We report the volume per atom and density of 9 crystals with the bcc structure. All values were computed with PBE in the unnamed plane-wave code.

<table>
<tr><th>crystal</th><th>volume per atom (Å³)</th><th>density (g/cm³)</th></tr>
<tr><td>Ir</td><td>15.05</td><td>21.21</td></tr>
<tr><td>Re</td><td>15.08</td><td>20.50</td></tr>
<tr><td>Pd</td><td>15.44</td><td>11.45</td></tr>
<tr><td>Ag</td><td>17.99</td><td>9.96</td></tr>
<tr><td>Nb</td><td>18.13</td><td>8.51</td></tr>
<tr><td>Al</td><td>16.93</td><td>2.65</td></tr>
<tr><td>Be</td><td>7.82</td><td>1.91</td></tr>
<tr><td>Rb</td><td>91.19</td><td>1.56</td></tr>
<tr><td>H</td><td>2.97</td><td>0.56</td></tr>
</table>

The volume per atom spans from 2.97 Å³ for H to 91.19 Å³ for Rb. The table gives no clear link between the density and the volume per atom. Mean atomic mass in u, divided by volume per atom in Å³ and multiplied by 1.6605, gives the density in g/cm³.